The following table holds calculated elastic constant C44, Poisson's ratio and volume per atom for 15 crystals of four elements. SevenNet was used with SevenNet-0+D3(BJ) for all of them.

| crystal | C44 (GPa) | Poisson's ratio | volume per atom (Å³) |
|---|---|---|---|
| In2Sb2Te5Se (R3m) | 6.5 | 0.416 | 29.8 |
| NbSbN2Cl2 (R3m) | 14.0 | 0.402 | 17.9 |
| Cd4TeSeS2 (P3m1) | 9.5 | 0.397 | 28.3 |
| LiTa2AuO6 (R3) | 18.6 | 0.392 | 11.7 |
| Zn2GeSnO6 (R3) | 20.6 | 0.388 | 10.9 |
| SbAsTeSe2 (R3m) | 19.2 | 0.387 | 25.8 |
| Mg2Zn2CdO5 (R3m) | 23.9 | 0.379 | 12.9 |
| ScSb3Te3Se3 (R3m) | 9.0 | 0.375 | 28.1 |
| AlGa3In2P6 (P3m1) | 22.7 | 0.342 | 21.9 |
| LiTi2BiO6 (P4/mmm) | 48.0 | 0.331 | 11.5 |
| Al2GaInS6 (R3) | 29.4 | 0.331 | 18.3 |
| SrZnNF (P4/nmm) | 18.6 | 0.315 | 14.0 |
| LaGa2BiO6 (R3) | 62.1 | 0.298 | 12.0 |
| LaZnPO (P4/nmm) | 39.0 | 0.295 | 17.5 |
| SrTaSbO6 (F-43m) | 78.0 | 0.265 | 13.7 |

As a rule, a higher elastic constant C44 goes with a lower Poisson's ratio in this table. The tendency does not hold for Mg2Zn2CdO5 and SrZnNF. The elastic constant C44 of Mg2Zn2CdO5 is 23.9 GPa, that of SrZnNF is 18.6 GPa. The Poisson's ratio of Mg2Zn2CdO5 is 0.379, that of SrZnNF is 0.315, so it is higher for Mg2Zn2CdO5.

Compare LiTa2AuO6 with ScSb3Te3Se3. The elastic constant C44 is 18.6 GPa for LiTa2AuO6 and 9.0 GPa for ScSb3Te3Se3. LiTa2AuO6 thus has the higher elastic constant C44. Its Poisson's ratio is nevertheless higher, with 0.392 versus 0.375. This is another exception. No crystal in the table has an elastic constant C44 above that of SrTaSbO6, which is 78.0 GPa. No crystal has one below that of In2Sb2Te5Se, which is 6.5 GPa. Group the crystals by whether they contain oxygen. There are 7 that do, with a mean elastic constant C44 of 41.5 GPa. The others have a mean elastic constant C44 of 16.1 GPa.